Below you'll find heat capacity at 300 K, linear thermal expansion coefficient at 300 K and longitudinal speed of sound for 11 crystals that contain phosphorus. These are calculated values (PBEsol, run in VASP).

\begin{tabular}{lrrr}
\hline
crystal & isobaric heat capacity at 300 K (J/(K·mol of atoms)) & linear thermal expansion at 300 K (×10⁻⁶/K) & longitudinal speed of sound (km/s) \\
\hline
AlPSe4 (I-4) & 22.69 & 14 & 3.13 \\
K4Mg4Sb3P (I4mm) & 24.31 & 22 & 3.88 \\
K4BeP2 (R-3m) & 23.54 & 26 & 4.23 \\
In2PN (P3m1) & 21.79 & 5 & 4.74 \\
LiCdP (half-Heusler) & 22.96 & 15 & 5.00 \\
Ga3SbP2 (P3m1) & 22.75 & 5 & 5.10 \\
Ta4As3P (C2) & 22.97 & 6 & 5.32 \\
YP (rock salt) & 23.12 & 9 & 6.21 \\
Al2AsP (P3m1) & 21.43 & 3 & 6.61 \\
TaNb3P4 (C2) & 21.45 & 5 & 6.87 \\
InB3P4 (P-43m) & 18.29 & 4 & 7.76 \\
\hline
\end{tabular}

The highest longitudinal speed of sound here belongs to InB3P4, at 7.76 km/s. The lowest longitudinal speed of sound belongs to AlPSe4, at 3.13 km/s. Crystals with a higher longitudinal speed of sound mostly have a smaller linear thermal expansion coefficient at 300 K, though not in every case. YP doesn't fit that tendency. Its longitudinal speed of sound is higher than that of In2PN (6.21 km/s against 4.74 km/s), yet its linear thermal expansion coefficient at 300 K is larger (9 ×10⁻⁶/K against 5 ×10⁻⁶/K). LiCdP and Ga3SbP2 are practically tied on longitudinal speed of sound (5.00 km/s vs. 5.10 km/s), while the linear thermal expansion coefficient at 300 K differs clearly (15 ×10⁻⁶/K vs. 5 ×10⁻⁶/K).